### Values of minimum direct gaps for a set of crystals that contain aluminium

For 15 crystals that contain aluminium, the minimum direct gaps were calculated with LDA in SIESTA. The results are given in the following table. The crystal structures were relaxed beforehand, with PBE+D3(BJ). Do not count the mean atomic mass among the results. You can work it out from the formula.

```
crystal           minimum direct gap (eV)  mean atomic mass (u)
AlB7N8 (Pmm2)                       2.694                  13.4
Al2InB3N6 (Amm2)                    1.852                  23.8
InAlN2 (P-6m2)                      0.334                  42.5
AlB4N5 (Fmm2)                       2.885                  14.0
AlB4P5 (Fmm2)                       0.517                  22.5
AlGa2N3 (P-6m2)                     2.001                  34.7
AlB7N8 (Cm)                         1.966                  13.4
AlB5N6 (P-62m)                      3.663                  13.8
AlB5P6 (P-6m2)                      0.658                  22.2
AlIn3N4 (Imm2)                      0.203                  53.4
GaAlN2 (P-6m2)                      2.071                  31.2
Ga3AlN4 (Imm2)                      1.839                  36.5
AlGa2N3 (P3m1)                      2.095                  34.7
Al4C3 (R-3m)                        2.410                  20.6
AlB5N6 (R32)                        3.649                  13.8
```

The mean atomic mass and the minimum direct gap tend to move in opposite directions in this table. A crystal with a higher mean atomic mass will most often have a smaller minimum direct gap. A few may break the pattern. Not every pair follows the trend. For AlGa2N3 (P3m1) the mean atomic mass is 34.7 u and the minimum direct gap is 2.095 eV. For AlB5P6 they are 22.2 u and 0.658 eV. So AlGa2N3 (P3m1) has the higher mean atomic mass, but its minimum direct gap is larger. We see the same kind of exception for Al4C3 and AlB7N8 (Cm). The mean atomic mass is higher for Al4C3 (20.6 u) than for AlB7N8 (Cm) (13.4 u). The minimum direct gap does not follow. It is larger for Al4C3 (2.410 eV) than for AlB7N8 (Cm) (1.966 eV).